Crystals of space group P31m: calculated volume per atom and density

Calculations with UPET at the PET-OMat-S level yielded the volume per atom and density reported below for 11 crystals of space group P31m. The mean atomic mass requires no calculation, as it is fixed by the chemical formula.

| crystal | volume per atom (Å³) | mean atomic mass (u) | density (g/cm³) |
|---|---|---|---|
| Cd6Te5Se | 35.20 | 116 | 5.470 |
| Zn3Pb3TeSe3S2 | 30.29 | 104 | 5.694 |
| Be5CdTe6 | 24.64 | 77 | 5.184 |
| Mg6Te5Se | 33.14 | 72 | 3.603 |
| MgCd5S6 | 25.63 | 65 | 4.204 |
| Zn5CdS6 | 21.11 | 53 | 4.140 |
| TaNb2Cr3N6 | 12.02 | 51 | 6.984 |
| Al2GaIn3N6 | 13.46 | 46 | 5.675 |
| ScAl2Ga3N6 | 11.78 | 33 | 4.606 |
| Si5GeC6 | 10.77 | 24 | 3.663 |
| TiSi5C6 | 10.95 | 22 | 3.291 |

The largest volume per atom in the table is found for Cd6Te5Se, at 35.20 Å³, and the smallest for Si5GeC6, at 10.77 Å³. Across the table, the mean atomic mass generally follows the volume per atom: where the volume per atom is larger, the mean atomic mass is usually higher too. This trend does not hold for every pair, however. Of Mg6Te5Se and Zn3Pb3TeSe3S2, Mg6Te5Se has the larger volume per atom (33.14 Å³ against 30.29 Å³), yet its mean atomic mass (72 u) is lower than that of Zn3Pb3TeSe3S2 (104 u). The 3 crystals that contain selenium have a mean volume per atom of 32.88 Å³, while the remaining ones average 16.29 Å³.